Calculated substitution energy and distance to the site's neighbours of point defects in crystals that contain silicon

Each row gives the calculated substitution energy and distance to the site's neighbours of one of 11 point defects in crystals that contain silicon (PBEsol, VASP 6.6.1).

```
crystal	crystal structure	defect	substitution energy (eV)	mean distance to neighbours (Å)
TiSi	Cmmm	In-doped, +0.8% biaxial strain in the (010) plane, cell of 32 atoms	1.40	2.81
ZrHfSi2	Amm2	Ga-doped, cell of 24 atoms	0.42	2.71
TiPt6Si2	P-6	As-doped, cell of 27 atoms	1.42	2.68
CoNiSi4	P4/mmm	Pt-doped, cell of 24 atoms	0.25	2.44
Si7Sn	P3m1	As-doped, cell of 32 atoms	-0.18	2.43
CoWSi4	P4/mmm	Ni-doped, cell of 24 atoms	0.45	2.31
ZrSiC2	R3m	Nb-doped, cell of 28 atoms	0.31	2.05
SiC	zinc blende	N-doped, cell of 32 atoms	-0.92	1.91
Si2GeN4	Pm	O-doped, cell of 28 atoms	0.04	1.88
SiGe5N8	R-3m	B-doped, cell of 28 atoms	1.94	1.72
ZrSi3O8	C2	N-doped, cell of 24 atoms	5.22	1.69
```

In this table, distance to the site's neighbours and substitution energy show no clear relation. The distance to the site's neighbours ranges from 1.69 Å for N-doped ZrSi3O8 to 2.81 Å for In-doped TiSi. B-doped SiGe5N8 and N-doped ZrSi3O8 almost match in distance to the site's neighbours (1.72 Å against 1.69 Å). Their substitution energies, 1.94 eV and 5.22 eV, do not. Neutral defects only, and atoms are exchanged with the pure elements.